**Crystals of three elements: calculated band gap, mean nearest-neighbour distance and transverse speed of sound**

Calculations with PBE+D3 in SIESTA 5.4.2 provide the band gap, mean nearest-neighbour distance and transverse speed of sound of the 11 crystals of three elements compiled below.

| crystal | structure | band gap (eV) | mean nearest-neighbour distance (Å) | transverse speed of sound (km/s) |
|---|---|---|---|---|
| K3LiBr4 | Pm-3m | 4.087 | 3.2165 | 1.8 |
| NaLi3I4 | Pm-3m | 4.231 | 3.0455 | 1.9 |
| Na6CdBr8 | Fm-3m | 3.451 | 2.9017 | 1.7 |
| Cd2HgTe3 | P3m1 | 0.201 | 2.8458 | 1.3 |
| Ga2CdTe4 | I-4 | 1.101 | 2.6952 | 1.7 |
| LiGaTe2 | I-42d | 1.666 | 2.6778 | 1.8 |
| Zn3CdSe4 | P3m1 | 0.996 | 2.4933 | 2.0 |
| Ga2CdSe4 | I-4 | 1.401 | 2.4890 | 1.9 |
| RbCaF3 | cubic perovskite | 6.434 | 2.4383 | 3.0 |
| Zn3CdO4 | P3m1 | 0.285 | 2.0068 | 2.2 |
| Li4AsH | I4_1/a | 0.847 | 1.9356 | 2.6 |

The lowest transverse speed of sound in the table is that of Cd2HgTe3 (1.3 km/s), and the highest transverse speed of sound is that of RbCaF3 (3.0 km/s). The data show a tendency for the transverse speed of sound to be lower in crystals whose mean nearest-neighbour distance is larger.

The tendency does not hold for K3LiBr4 relative to Cd2HgTe3: with 3.2165 Å against 2.8458 Å, K3LiBr4 has the larger mean nearest-neighbour distance, but its transverse speed of sound of 1.8 km/s is higher than that of Cd2HgTe3, 1.3 km/s. A similar departure occurs for NaLi3I4 and Ga2CdTe4. Although NaLi3I4 has the larger mean nearest-neighbour distance (3.0455 Å, compared with 2.6952 Å for Ga2CdTe4), the transverse speed of sound of NaLi3I4 is higher, at 1.9 km/s against 1.7 km/s. Separating the 3 crystals that contain tellurium from the others gives mean transverse speed of sound values of 1.6 km/s and 2.1 km/s, respectively.